# A table of crystals that contain indium with their density and volume per atom

Calculations with revTPSS in VASP 6.6.1 give the density and volume per atom for the 18 crystals that contain indium in the table below. Unlike the other columns, the mean atomic mass needs no calculation of this kind, since the formula alone fixes it.

```
crystal      structure  density (g/cm³)  volume per atom (Å³)  mean atomic mass (u)
InBN2             P3m1             6.05                10.547                    38
Al3InN4          P-43m             4.47                11.681                    31
ScGaIn2O6           R3             6.13                11.920                    44
ScInO3             R32             5.52                12.501                    42
InAlN2             R3m             5.39                13.091                    42
GaInN2            P3m1             6.46                13.652                    53
AlIn3N4          P-43m             6.19                14.324                    53
Sc3In4BN8         P3m1             5.19                14.329                    45
InPd7            Fm-3m            11.82                15.092                   107
Sc3InN           Pm-3m             4.98                17.592                    53
GaInP2            P3m1             4.45                23.015                    62
Al3In2As3P2       Imm2             4.13                23.992                    60
AlGaInAs3         P3m1             4.88                24.731                    73
GaIn2As3         I-4m2             5.44                26.649                    87
GaInTl2Se4       I-42m             7.03                26.845                   114
GaIn3As4          Pmm2             5.47                27.086                    89
In4SbAsP2           Pm             5.17                28.803                    90
In4BiSbP2         Pmm2             5.70                31.010                   106
```

- The mean atomic mass and the density do not appear to be related in any clear way here.
- InPd7 and In4BiSbP2 have nearly the same mean atomic mass, 107 u and 106 u, but clearly different densities: 11.82 g/cm³ and 5.70 g/cm³.
- The density ranges from 4.13 g/cm³ for Al3In2As3P2 up to 11.82 g/cm³ for InPd7.